The table lists the formation energy, density and mean nearest-neighbour distance of 11 crystals that contain zinc, which we calculate with PBEsol in Quantum ESPRESSO 7.5.

```
crystal     structure  formation energy (eV/atom)  density (g/cm³)  mean nearest-neighbour distance (Å)
ZnSiO3            R3c                      −2.163              5.6                                1.822
ZnCdSe2O6      P2_1/c                      −1.077              5.8                                1.824
MgZnCu2O4        P3m1                      −1.229              5.1                                1.945
MgZn2O3          P31m                      −1.877              4.8                                1.969
MgZnCd2O4      Cmc2_1                      −1.532              5.7                                2.023
LaZn3O4         P-43m                      −1.749              5.8                                2.072
Zn5TeS4           R3m                      −0.686              4.7                                2.341
Sc2Zn2CdPt       Amm2                      −0.553              8.5                                2.679
Mg2ZnAu3        P-3m1                      −0.473             11.8                                2.753
Ti3Zn            Pmm2                      −0.043              5.5                                2.767
Y2Zn2AuPt        P4mm                      −0.650             10.2                                2.825
```

Ti3Zn has the highest formation energy in the table (−0.043 eV/atom), and ZnSiO3 has the lowest formation energy (−2.163 eV/atom). Sorting by formation energy, we find that the mean nearest-neighbour distance mostly rises along with it. ZnCdSe2O6 departs from this tendency. Its formation energy is higher than that of LaZn3O4 (−1.077 eV/atom against −1.749 eV/atom), but its mean nearest-neighbour distance is smaller (1.824 Å against 2.072 Å). Another exception concerns Mg2ZnAu3 and Y2Zn2AuPt. The formation energy of Mg2ZnAu3 reaches −0.473 eV/atom, while that of Y2Zn2AuPt is −0.650 eV/atom, but the mean nearest-neighbour distance of Mg2ZnAu3 is smaller at 2.753 Å compared with 2.825 Å for Y2Zn2AuPt. Averaging over the 6 crystals that contain oxygen, we obtain a formation energy of −1.605 eV/atom. The remaining crystals average −0.481 eV/atom.